This table contains calculated band gap and formation energy for 6 crystals that contain magnesium. Method: r2SCAN. Code: VASP. Unlike the other columns, the mean atomic mass requires no calculation beyond the formula.

```
crystal            band gap (eV)  mean atomic mass (u)  formation energy (eV/atom)
Mg6ZnO7 (I4/mmm)            3.60                  23.1                     -2.8292
MgGa2As2 (Cmmm)             0.00                  62.7                      0.1466
Mg5Pb (R32)                 0.00                  54.8                     -0.0277
Mg2CrMoN4 (P-6m2)           0.00                  31.6                     -0.9524
Mg3Zn4HgS8 (R3m)            2.30                  49.5                     -1.1136
Mg5In (R32)                 0.00                  39.4                     -0.0561
```

Crystals with a higher formation energy tend to have a smaller band gap. Of the crystals listed, MgGa2As2 has the highest formation energy (0.1466 eV/atom) and Mg6ZnO7 the lowest (-2.8292 eV/atom).